## Table of minimum optical phonon frequency and elastic constant C12 for crystals that contain iridium

I calculated minimum optical phonon frequency and elastic constant C12 for 11 crystals that contain iridium with SevenNet-l3i5, using SevenNet. The results are collected in the table below.

| crystal | structure | min. optical phonon at Γ (cm⁻¹) | C12 (GPa) |
|---|---|---|---|
| Co2PtIr | I-4m2 | 108.78 | 273.16 |
| Co2RhIr | P3m1 | 83.70 | 224.67 |
| VFeIrGe | F-43m | 82.78 | 181.57 |
| Ni2IrSi6 | I4/mmm | 82.59 | 127.19 |
| Zr3Al3PdIr2 | P-62m | 68.70 | 154.50 |
| CeAl2Ir2 | I4/mmm | 63.10 | 89.97 |
| BaSrIrO4 | I4mm | 58.60 | 65.04 |
| TiIrO3 | R3c | 54.91 | 315.20 |
| CeGa2Ir2 | I4/mmm | 54.58 | 104.17 |
| PdIrGe | P4/nmm | 54.28 | 100.02 |
| Ir8Si7Ge | R3 | 22.02 | 228.80 |

In this table, knowing the minimum optical phonon frequency of a crystal tells me little about its elastic constant C12. With minimum optical phonon frequencies of 54.91 cm⁻¹ and 54.28 cm⁻¹, TiIrO3 and PdIrGe are nearly alike in this respect, but not in elastic constant C12, which is 315.20 GPa and 100.02 GPa.